# Calculated electron affinity, minimum direct gap and ionisation energy of films that contain nitrogen

This table lists the electron affinity, minimum direct gap and ionisation energy of 14 films that contain nitrogen, which I calculated with HSEsol in the unnamed code. I took the crystal structures as relaxed with PBEsol and did not relax them again.

\begin{tabular}{lrrrrr}
\hline
crystal & crystal structure & film & electron affinity (eV) & minimum direct gap (eV) & ionisation energy (eV) \\
\hline
SiGeN2O(100) & P2\_1 & 4.8 Å & 3.7 & 4.281 & 7.838 \\
InN(10-10) & wurtzite & 15.3 Å & 4.9 & 0.808 & 5.689 \\
Y3AlN4(11-20) & R-3m & 6.7 Å & 1.6 & 1.860 & 3.478 \\
Al2GaInN4(100) & I-4 & 4.6 Å & 3.3 & 1.672 & 4.857 \\
YSc2In2N5(100) & C2/m & 18.7 Å & 5.0 & 0.599 & 5.243 \\
GaAlN2(11-20) & R3m & 6.3 Å & 3.3 & 3.360 & 6.568 \\
YSc2InN4(100) & I-4m2 & 11.6 Å & 2.3 & 1.927 & 4.257 \\
YScN2(010) & C2/m & 6.6 Å & 1.6 & 1.898 & 3.517 \\
YSc2N3(001) & Immm & 9.8 Å & 3.2 & 1.139 & 4.186 \\
Sc4InN5(100) & C2/m & 18.4 Å & 3.2 & 1.087 & 3.688 \\
NaLi2Sc3N3Cl3(010) & Cm & 5.0 Å & 2.4 & 3.079 & 5.524 \\
Ga4Sb2AsN(11-20) & – & 8 Å, N at the surface & 4.3 & 0.647 & 4.939 \\
InAlN2(11-20) & R-3m & 6.2 Å & 4.7 & 0.356 & 5.018 \\
Sc3AlN4(010) & C2/m & 4.6 Å & 2.8 & 1.238 & 4.003 \\
\hline
\end{tabular}

On the whole, a larger electron affinity goes with a higher ionisation energy in this table. This does not hold for Al2GaInN4(100) and NaLi2Sc3N3Cl3(010): Al2GaInN4(100) has the larger electron affinity of the two, 3.3 eV against 2.4 eV, and still the lower ionisation energy, 4.857 eV against 5.524 eV.